Point defects in crystals that contain vanadium: substitution energy and change in volume per atom

What this table holds is the substitution energy and change in volume per atom of 14 point defects in crystals that contain vanadium. None of it is measured: every value comes from SevenNet-0 calculations run in SevenNet.

```
crystal	crystal structure	defect	substitution energy (eV)	change in volume (%)
VZn2BAs4	I-4	Ge-doped, cell of 32 atoms	-0.6	3.1
V2CN	P4/mmm	Ta-doped, cell of 32 atoms	-0.4	2.8
ZrVC2	R-3m	Ta-doped, cell of 28 atoms	-0.5	1.9
V6FeNi	Pm-3	Ga-doped, cell of 32 atoms	0.2	1.6
V3Co	Pm-3n	Nb-doped, cell of 32 atoms	0.6	1.3
TiVC2	P4/mmm	Sc-doped, cell of 32 atoms	1.5	1.3
VAlC2	P3m1	Nb-doped, +2% biaxial strain in the (0001) plane, cell of 32 atoms	-0.1	1.1
VW2Si3Ge3	Cm	As-doped, cell of 27 atoms	0.7	1.0
VPt3	I4/mmm	Au-doped, cell of 32 atoms	0.9	0.6
HfVSi	P4/nmm	Ge-doped, cell of 24 atoms	0.2	0.6
VWN2	Imm2	Ni-doped, cell of 32 atoms	2.3	0.4
VCoNiSi3	R3m	Ti-doped, cell of 24 atoms	-1.1	0.3
TaV2	cubic Laves	W-doped, cell of 24 atoms	-0.2	-0.5
ZrV2	cubic Laves	Co-doped, cell of 24 atoms	-1.2	-0.9
```

If you run down the column, Ge-doped VZn2BAs4 has the largest change in volume per atom at 3.1 %, and Co-doped ZrV2 has the smallest at -0.9 %. If you try to line up the changes in volume per atom against the substitution energies, no clear pattern comes out for these crystals. All the defects are neutral, with energies taken for atoms exchanged with the pure elements.